## Calculated formation energy, lattice parameter a and density of crystals of space group I-4 that contain sulfur

We calculated the formation energy, lattice parameter a and density of 10 crystals of space group I-4 that contain sulfur with SevenNet-0 in SevenNet 0.13.0, and the table summarizes the results. No calculation was needed for the mean atomic mass, since it follows from the formula.

```
crystal     formation energy (eV/atom)  a (Å)  density (g/cm³)  mean atomic mass (u)
NiCu2PbS4                        -0.25   5.49             5.38                 65.15
ZnAg2SnS4                        -0.39   5.86             4.62                 66.01
InCu2BS4                         -0.41   5.25             4.49                 47.62
Cu2ZnSnS4                        -0.47   5.46             4.48                 54.93
Ga2CdS4                          -0.69   5.64             3.81                 54.30
MgZnGaAgS4                       -0.80   5.69             3.75                 49.44
MgZnGaCuS4                       -0.84   5.49             3.58                 43.90
AlGaCdS4                         -0.84   5.64             3.40                 48.19
Li2ZnSnS4                        -0.91   5.66             3.10                 40.78
Al2CdS4                          -0.99   5.62             2.99                 42.09
```

The density and the formation energy tend to go together in this table: a higher density usually comes with a higher formation energy. The density ranges from 2.99 g/cm³ for Al2CdS4 to 5.38 g/cm³ for NiCu2PbS4. The mean density is 4.48 g/cm³ for the 4 crystals that contain copper and 3.61 g/cm³ for all others.